Density of states near the Fermi level and density results for crystals that contain lithium

This record gives calculated density of states near the Fermi level and density for 11 crystals that contain lithium. The calculations were run in VASP with PBE.

```
crystal	DOS within 0.2 eV of the Fermi level (states/eV per atom)	density (g/cm³)
LiPd2Sb (Heusler)	0.419	8.782
Li4GaAu2Pb (R3m)	0.291	8.502
Li2Hg2Sn2Sb3As (Fmm2)	0.223	6.182
LiMnFeNi (Pmmm)	0.767	6.017
LiMoN2 (R3m)	0.636	5.579
Ca2LiOsO6 (Fm-3m)	0.433	5.364
LiMg2Tl (Heusler)	0.313	5.052
Li2AlAg (Heusler)	0.311	4.010
LiCuSi (P-62m)	0.329	3.880
Li5Bi (R32)	0.396	3.425
Li3Cu (Cu3Au type)	0.375	2.296
```

The highest density of states near the Fermi level in the table belonged to LiMnFeNi, at 0.767 states/eV per atom, and the lowest to Li2Hg2Sn2Sb3As, at 0.223 states/eV per atom. The density of states near the Fermi level and the density appeared unrelated for this set.